### Crystals of space group P3m1 that contain sulfur: calculated minimum direct gaps

For 15 crystals of space group P3m1 that contain sulfur, the table gives the minimum direct gaps as we calculate them with LDA, using CP2K 2026.2. The crystal structures come from an earlier relaxation with PBEsol. The formula alone gives the mean atomic mass, so this column is not a calculated result.

```
crystal	mean atomic mass (u)	minimum direct gap (eV)
MgZnCdS3	49.7	1.059
Pb6Te2SeS3	139.5	0.667
MgZnPbS3	65.5	1.443
Cd6SeS5	76.1	0.503
CdZnS2	60.5	1.108
Zn6Te2SeS3	68.6	0.221
Mg6Te2SeS3	48.0	1.079
Zn2SeS	60.4	1.304
Zn2CdS3	56.6	1.253
Zn2SnS3	57.6	0.850
Zn2TeS	72.6	0.149
Cd5PbS6	80.1	0.991
Mg6SeS5	32.1	2.382
Mg5PbS6	43.4	1.528
Zn5PbS6	60.5	0.966
```

Sorting the rows by mean atomic mass shows that the minimum direct gap mostly drops along the way, so a higher mean atomic mass tends to mean a smaller minimum direct gap. MgZnPbS3 and MgZnCdS3 go against this tendency: MgZnPbS3 has the higher mean atomic mass (65.5 u against 49.7 u), yet its minimum direct gap is larger, 1.443 eV against 1.059 eV.

We split the table into the 5 crystals that contain magnesium and the others. The mean minimum direct gap is 1.498 eV for the first group and 0.801 eV for the second. Of all entries, Mg6SeS5 shows the largest minimum direct gap (2.382 eV) and Zn2TeS the smallest minimum direct gap (0.149 eV).